Listed are 13 crystals of space group P4/mmm that contain platinum with their transverse speed of sound, maximum zone-centre phonon frequency without LO shift and elastic constant C12, all calculated with SevenNet-l3i5 as implemented in SevenNet 0.13.0.

```
crystal   transverse speed of sound (km/s)  max. phonon at Γ, no LO shift (cm⁻¹)  C12 (GPa)
Fe5Co4Pt                             2.817                                427.66      139.3
Fe3Pt2                               1.661                                333.23       68.1
Co2Ni5Pt                             2.962                                289.76      131.7
CoNi6Pt                              2.732                                285.03      195.6
Mn2CoPt                              2.435                                267.04      144.5
Co2NiPt                              2.753                                261.89      197.9
Mn2Ni5Pt                             2.559                                253.29       94.1
Ni5Pd2Pt                             2.338                                223.99      123.0
Zr2CuPt                              1.641                                217.52      120.2
NiPtRu2                              2.235                                200.54      222.2
NiPt2Sn                              1.834                                187.40      152.2
Y2ZnPt                               1.656                                174.53       71.4
Hf2CuPt                              1.475                                154.39      135.0
```

The maximum zone-centre phonon frequencies without LO shift span 154.39 cm⁻¹ (Hf2CuPt) to 427.66 cm⁻¹ (Fe5Co4Pt). The maximum zone-centre phonon frequency without LO shift tends to follow the transverse speed of sound: a higher transverse speed of sound usually comes with a higher maximum zone-centre phonon frequency without LO shift. Mn2Ni5Pt and Fe3Pt2 go against this tendency: Mn2Ni5Pt has the higher transverse speed of sound (2.559 km/s against 1.661 km/s), yet its maximum zone-centre phonon frequency without LO shift is lower (253.29 cm⁻¹ against 333.23 cm⁻¹). Similar transverse speeds of sound (1.661 km/s for Fe3Pt2, 1.641 km/s for Zr2CuPt) come here with clearly different maximum zone-centre phonon frequencies without LO shift, 333.23 cm⁻¹ and 217.52 cm⁻¹.